# Computed surface energy, work function, density of states near the Fermi level and mean nearest-neighbour distance: films that contain cobalt

This page collects calculated surface energy, work function, density of states near the Fermi level and mean nearest-neighbour distance for 9 films that contain cobalt. The calculations were carried out in GPAW 26.7.0 at the LDA level.

```json
[
  {"crystal": "InCoCuAu(110)", "crystal structure": "F-43m", "film": "4.3 Å", "surface energy (J/m²)": 1.4, "work function (eV)": 4.8, "DOS within 0.2 eV of the Fermi level (states/eV per atom)": 1.151, "mean nearest-neighbour distance (Å)": 2.5484},
  {"crystal": "Al2CoCu(110)", "crystal structure": "P4/mmm", "film": "4.0 Å", "surface energy (J/m²)": 2.0, "work function (eV)": 4.9, "DOS within 0.2 eV of the Fermi level (states/eV per atom)": 0.848, "mean nearest-neighbour distance (Å)": 2.4473},
  {"crystal": "CoPd(10-10)", "crystal structure": "P-3m1", "film": "9.1 Å", "surface energy (J/m²)": 2.1, "work function (eV)": 5.4, "DOS within 0.2 eV of the Fermi level (states/eV per atom)": 1.090, "mean nearest-neighbour distance (Å)": 2.4357},
  {"crystal": "Al2CoRu(001)", "crystal structure": "P2_1", "film": "9.3 Å", "surface energy (J/m²)": 2.6, "work function (eV)": 4.8, "DOS within 0.2 eV of the Fermi level (states/eV per atom)": 1.109, "mean nearest-neighbour distance (Å)": 2.3992},
  {"crystal": "Al5Co2(110)", "crystal structure": "C2/m", "film": "10.4 Å", "surface energy (J/m²)": 2.0, "work function (eV)": 4.6, "DOS within 0.2 eV of the Fermi level (states/eV per atom)": 0.617, "mean nearest-neighbour distance (Å)": 2.3826},
  {"crystal": "ScCoSi(010)", "crystal structure": "Pnma", "film": "7.9 Å", "surface energy (J/m²)": 2.4, "work function (eV)": 4.4, "DOS within 0.2 eV of the Fermi level (states/eV per atom)": 0.866, "mean nearest-neighbour distance (Å)": 2.3479},
  {"crystal": "CoNiSiGe(110)", "crystal structure": "P4mm", "film": "4.4 Å", "surface energy (J/m²)": 1.4, "work function (eV)": 5.1, "DOS within 0.2 eV of the Fermi level (states/eV per atom)": 0.796, "mean nearest-neighbour distance (Å)": 2.2851},
  {"crystal": "CoSi2(111)", "crystal structure": "fluorite", "film": "12.2 Å", "surface energy (J/m²)": 1.8, "work function (eV)": 5.2, "DOS within 0.2 eV of the Fermi level (states/eV per atom)": 0.510, "mean nearest-neighbour distance (Å)": 2.2692},
  {"crystal": "CoB(001)", "crystal structure": "Pnma", "film": "5.8 Å", "surface energy (J/m²)": 3.8, "work function (eV)": 5.4, "DOS within 0.2 eV of the Fermi level (states/eV per atom)": 0.823, "mean nearest-neighbour distance (Å)": 1.8704}
]
```

Of all crystals in the table, CoB(001) has the smallest mean nearest-neighbour distance (1.8704 Å) and InCoCuAu(110) the largest (2.5484 Å). When the crystals are compared by density of states near the Fermi level, those with the higher values are mostly found to have a larger mean nearest-neighbour distance too.

This does not hold for every pair. Al2CoRu(001) has a higher density of states near the Fermi level than Al2CoCu(110) (1.109 states/eV per atom against 0.848 states/eV per atom), but a smaller mean nearest-neighbour distance (2.3992 Å against 2.4473 Å). Another exception is given by CoB(001) and Al5Co2(110). The higher density of states near the Fermi level is found for CoB(001) (0.823 states/eV per atom against 0.617 states/eV per atom), but its mean nearest-neighbour distance of 1.8704 Å is smaller than the 2.3826 Å of Al5Co2(110).